Listed below are 18 crystals that contain silicon together with their shear modulus, elastic constant C11 and Poisson's ratio, as calculated with CHGNet 0.3.0 using the chgnet package.

```
crystal      structure  shear modulus (GPa)  C11 (GPa)  Poisson's ratio
CsRbSiF6         F-43m                    5       22.4            0.347
Si2Ge             P3m1                   11       85.5            0.417
ZnSiP2           I-42d                   15       67.8            0.372
Si2Sn             P3m1                   17       93.4            0.376
WSi2            P6_222                   19      177.8            0.432
OsSi             P2_13                   23      212.5            0.442
WSi2            P6_422                   23      178.5            0.419
CoSi2         fluorite                   26      196.1            0.425
MoSi2           P6_222                   29      221.7            0.422
FeSi             P2_13                   30      125.3            0.361
Fe3Si       Cu3Au type                   33       74.4            0.278
SiO2            P3_121                   38       89.6            0.172
TiZn4SiO8        F-43m                   40      207.6            0.395
SiC        zinc blende                   44      250.3            0.405
Ni3Si       Cu3Au type                   46      257.8            0.402
WSiO4          P-42_1m                   79      269.8            0.343
Si3N4           P6_3/m                   93      315.2            0.292
SiO2            rutile                  148      296.5            0.214
```

Crystals with a higher shear modulus tend to have a higher elastic constant C11 as well. The trend does not hold for SiO2 (P3_121) and OsSi. Although the shear modulus of SiO2 (P3_121) is higher, at 38 GPa compared with 23 GPa, its elastic constant C11 is lower: 89.6 GPa against 212.5 GPa. Among these crystals, Si3N4 has the highest elastic constant C11, at 315.2 GPa, and CsRbSiF6 the lowest, at 22.4 GPa.